Crystals of three elements: calculated densities of states near the Fermi level

Calculated values of the densities of states near the Fermi level for 7 crystals of three elements are summarized below. The calculations used r2SCAN as implemented in VASP 6.6.1. Relaxation of the crystal structures had been carried out earlier, with PBE. The mean atomic mass needs no calculation, since it follows from the chemical formula alone.

```
crystal   structure  DOS within 0.2 eV of the Fermi level (states/eV per atom)  mean atomic mass (u)
InPt5P       P4/mmm                                                       0.18                   160
Co2SiGe      P2_1/m                                                       0.29                    55
LaIr2Si2     I4/mmm                                                       0.33                   116
TlCu2Te2     I4/mmm                                                       0.34                   117
GaInTe2        R-3m                                                       0.44                   110
TiCoSi        P-62m                                                       0.69                    45
Ti4TeO3       P-6m2                                                       0.88                    46
```

As a rule, though not without exceptions, the crystals with the higher mean atomic masses show the lower densities of states near the Fermi level. Compared with Co2SiGe, TlCu2Te2 has a higher mean atomic mass (117 u versus 55 u) but a density of states near the Fermi level that is higher (0.34 states/eV per atom versus 0.29 states/eV per atom), contrary to the general tendency. The highest density of states near the Fermi level in the table belongs to Ti4TeO3 (0.88 states/eV per atom), and the lowest to InPt5P (0.18 states/eV per atom).